For 12 crystals of space group C2/m, the density, maximum atomic spin moment and volume per atom were calculated with LDA in VASP. The results are given below. Mean atomic masses are taken from the chemical formulas, not from the calculations.

```
crystal   density (g/cm³)  max. spin moment of an atom (μB)  mean atomic mass (u)  volume per atom (Å³)
EuScAl8               3.6                               6.5                  41.3                  18.9
Mn2P2O7               3.9                               4.5                  25.8                  11.0
Li2MnO3               4.2                               2.5                  19.5                   7.8
NaCrO2                4.7                               2.6                  26.7                   9.5
LiCrO2                4.7                               2.4                  22.7                   8.1
Cr3SnO8               5.7                               2.0                  33.6                   9.7
Fe7Ni                 9.0                               2.0                  56.2                  10.4
MnCoNi2               9.7                               0.6                  57.8                   9.9
ZnCo2Ag               9.9                               1.3                  72.8                  12.2
VIr3O8               10.2                               0.5                  63.0                  10.2
CrAuO2               10.5                               2.5                  70.2                  11.2
CoNi6Pt7             16.8                               1.8                 126.9                  12.6
```

At 18.9 Å³, the volume per atom of EuScAl8 is the largest in the set. The volume per atom of Li2MnO3, 7.8 Å³, is the smallest. The mean atomic mass mostly increases along with the volume per atom, with some exceptions. Compare EuScAl8 and VIr3O8: the volume per atom is 18.9 Å³ for EuScAl8 and 10.2 Å³ for VIr3O8, so EuScAl8 has the larger volume per atom. Its mean atomic mass is nevertheless lower, at 41.3 u against 63.0 u. For Mn2P2O7 and CrAuO2, the volume per atom hardly differs (11.0 Å³ against 11.2 Å³), whereas the mean atomic mass differs markedly (25.8 u against 70.2 u). Crystals that contain oxygen, 7 in total, average 9.6 Å³ in volume per atom, compared with 12.8 Å³ for the remaining ones.

Measured volumes are usually slightly larger than those from LDA. The calculated densities are therefore slightly too high.